This table gives calculated values of the minimum direct gap and effective electron mass for 20 crystals that contain scandium. All calculations were carried out with PBEsol in VASP. Some of the crystals considered here are hypothetical, and calculations of this sort do not reveal which of them could be made.

```
crystal,structure,minimum direct gap (eV),electron mass (mₑ)
LaSc2AlO6,R3,4.3,1.21
ScTaO4,I4_1md,3.4,0.88
ScAl3O6,Pm,3.3,0.51
Ca2ScAsO6,I4/m,3.3,0.59
KScO2,I4_1/amd,2.6,0.79
Sc2GaInO6,P-6m2,2.6,0.39
K2ScAuCl6,Fm-3m,2.4,0.50
Sc3Si2N3O4,I-4m2,2.3,0.67
ScGaO3,cubic perovskite,2.2,0.66
LaSc2BiO6,P-3m1,2.1,0.51
ScPb2BiO6,Fm-3m,1.9,0.41
Sc2AlIn2N5,Cm,1.9,0.56
ScGaInBN4,P2/m,1.7,0.32
ScTaSn2O6,P4/mmm,1.5,0.23
BaSc2SnO6,R32,1.3,0.39
Sc3In5N8,P222,1.3,0.24
Sc3GaN4,C2/m,1.2,0.32
YSc2InN4,P1,0.7,0.28
LaSc3Se6,Imm2,0.6,0.55
ScIn3C3,P6_3/mmc,0.4,0.09
```

The largest effective electron mass here is that of LaSc2AlO6, 1.21 mₑ, and the smallest is found for ScIn3C3, 0.09 mₑ. The minimum direct gap and the effective electron mass broadly move together. A crystal with a larger minimum direct gap will usually have a larger effective electron mass, though not always.

The trend does not hold everywhere. Compare Sc2GaInO6 and Sc2AlIn2N5, with a minimum direct gap of 2.6 eV and 1.9 eV respectively. Although Sc2GaInO6 has the larger minimum direct gap, its effective electron mass of 0.39 mₑ is smaller than the 0.56 mₑ found for Sc2AlIn2N5. The mean effective electron mass is 0.76 mₑ among the 3 crystals that contain aluminium and 0.46 mₑ among the remainder.